Work function, mean nearest-neighbour distance and density of states near the Fermi level computed for a set of sheets that contain tellurium

For 9 sheets that contain tellurium, the work function, mean nearest-neighbour distance and density of states near the Fermi level were calculated with PBEsol using the unnamed plane-wave code, and the results are given below.

| crystal | work function (eV) | mean nearest-neighbour distance (Å) | DOS within 0.2 eV of the Fermi level (states/eV per atom) |
|---|---|---|---|
| ReTeSe | 3.687 | 2.54 | 0.801 |
| ReMoTe4 | 4.426 | 2.68 | 0.357 |
| TiMoTe4 | 4.872 | 2.72 | 0.681 |
| VWTe4 | 4.896 | 2.67 | 0.599 |
| ZrTeSe | 4.946 | 2.74 | 0.267 |
| In2SnTe4 | 4.998 | 2.95 | 0.255 |
| NbMoTe4 | 5.025 | 2.73 | 0.732 |
| ZrTiSnTe6 | 5.076 | 2.81 | 0.436 |
| LaTe3 | 5.459 | 2.96 | 0.490 |

The calculated work function was largest for LaTe3 (5.459 eV) and smallest for ReTeSe (3.687 eV). A larger mean nearest-neighbour distance generally went together with a larger work function. One exception was ReMoTe4: its mean nearest-neighbour distance was larger than that of VWTe4 (2.68 Å against 2.67 Å), yet its work function was smaller (4.426 eV against 4.896 eV).